Crystals that contain indium: elastic constant C44, elastic constant C12, mean nearest-neighbour distance and elastic constant C13

Values of elastic constant C44, elastic constant C12, mean nearest-neighbour distance and elastic constant C13 for 13 crystals that contain indium are given below. They were calculated with MACE at the MACE-MPA-0 level.

| crystal | structure | C44 (GPa) | C12 (GPa) | mean nearest-neighbour distance (Å) | C13 (GPa) |
|---|---|---|---|---|---|
| Sc2InN3 | P-3m1 | 89.2 | 117 | 2.277 | 83.00 |
| InCuPd | P3m1 | 30.6 | 101 | 2.662 | 72.39 |
| ScInN2 | P-3m1 | 92.3 | 101 | 2.299 | 81.47 |
| AlGaIn2O4 | P-3m1 | 35.8 | 99 | 2.080 | 35.34 |
| AlInCu2O4 | P3m1 | 3.5 | 99 | 1.983 | 85.96 |
| Mn2InAu | P4/mmm | 55.8 | 98 | 2.802 | 78.54 |
| In2Ni3Au | P-6m2 | 31.1 | 82 | 2.615 | 48.26 |
| Zr2InSi | P6_3/mmc | 78.6 | 70 | 2.743 | 82.07 |
| LuInCu2O4 | P-3m1 | 17.9 | 67 | 1.946 | 88.77 |
| AlIn5Pd3 | P3m1 | 18.3 | 58 | 2.728 | 54.06 |
| Al2InAs3 | P3m1 | 23.4 | 48 | 2.498 | 39.16 |
| LiInS2 | P3m1 | 12.1 | 34 | 2.433 | 16.00 |
| SrAl2InAs | P3m1 | 0.4 | 28 | 2.784 | 27.82 |

Crystals with a higher elastic constant C44 mostly have a higher elastic constant C12 as well. Zr2InSi and InCuPd go against this tendency. Zr2InSi has the higher elastic constant C44 of the two (78.6 GPa against 30.6 GPa). Yet its elastic constant C12 is lower: 70 GPa against 101 GPa. Another case is Al2InAs3 compared with AlInCu2O4. Al2InAs3 has the higher elastic constant C44 of the two, 23.4 GPa, while AlInCu2O4 has 3.5 GPa. However, the elastic constant C12 of Al2InAs3 is 48 GPa, which is lower than the value for AlInCu2O4, 99 GPa. ScInN2 and SrAl2InAs mark the two ends of the elastic constant C44 range. The value is 92.3 GPa for ScInN2 and 0.4 GPa for SrAl2InAs.